The table lists the densities of states near the Fermi level of 12 crystals that contain silicon, calculated with PBE+D3 in CP2K. Lattice parameters and atomic positions were fixed at the values from a PBEsol relaxation. Unlike the calculated columns, the mean atomic mass comes from the formula.

```
crystal           mean atomic mass (u)  DOS within 0.2 eV of the Fermi level (states/eV per atom)
Au6Si2C (P-62m)                 138.89                                                      0.341
SiGe2Sn (Fmm2)                   73.01                                                      0.047
SiGe2Sn (R3m)                    73.01                                                      0.046
Ba2Si3Ge (Imm2)                  71.92                                                      0.303
BaSi2 (P6/mmm)                   64.50                                                      0.521
Ba2SrSi6 (P-3m1)                 58.98                                                      0.303
Ba2CaSi6 (P-3m1)                 53.69                                                      0.292
SrSi2 (I4_1/amd)                 47.93                                                      0.261
Si3Ge5C2 (R3m)                   47.14                                                      0.121
Si3GeSnC3 (P3m1)                 38.95                                                      0.147
Si2GeC (Pmn2_1)                  35.20                                                      0.128
Si5Ge2C3 (Cm)                    32.17                                                      0.173
```

Values of density of states near the Fermi level range from 0.046 states/eV per atom for SiGe2Sn (R3m) to 0.521 states/eV per atom for BaSi2. Knowing the density of states near the Fermi level of a crystal here says little about its mean atomic mass. For the 7 crystals that contain germanium, the mean density of states near the Fermi level comes to 0.138 states/eV per atom. The other crystals average 0.344 states/eV per atom.